## Minimum optical phonon frequency and lattice parameter a across crystals of space group I4/mmm that contain oxygen

Using the unnamed code with r2SCAN+rVV10, we obtained the minimum optical phonon frequency and lattice parameter a of 8 crystals of space group I4/mmm that contain oxygen, listed in the table below.

\begin{tabular}{lrr}
\hline
crystal & min. optical phonon at Γ (cm⁻¹) & a (Å) \\
\hline
BaO2 & 178.89 & 3.791 \\
Ti2CO2 & -220.14 & 3.838 \\
Zr2Pb3O7 & -110.95 & 4.142 \\
Ca4P2O & 109.80 & 4.471 \\
Ca4As2O & 108.65 & 4.519 \\
Ca4Sb2O & 84.17 & 4.668 \\
Ca4Bi2O & 62.60 & 4.716 \\
TaNbAl2Pb4O12 & -55.08 & 5.575 \\
\hline
\end{tabular}

Sorting the crystals by lattice parameter a gives no recognizable pattern in the minimum optical phonon frequency. The series Ca4P2O 109.80 cm⁻¹, Ca4As2O 108.65 cm⁻¹, Ca4Sb2O 84.17 cm⁻¹, Ca4Bi2O 62.60 cm⁻¹ replaces one element by the next heavier one in its group. The minimum optical phonon frequency drops each time. The minimum optical phonon frequency spans from −220.14 cm⁻¹ for Ti2CO2 to 178.89 cm⁻¹ for BaO2.

In the phonon table, imaginary frequencies are written as negative numbers. Their presence means that this form of the structure is not stable.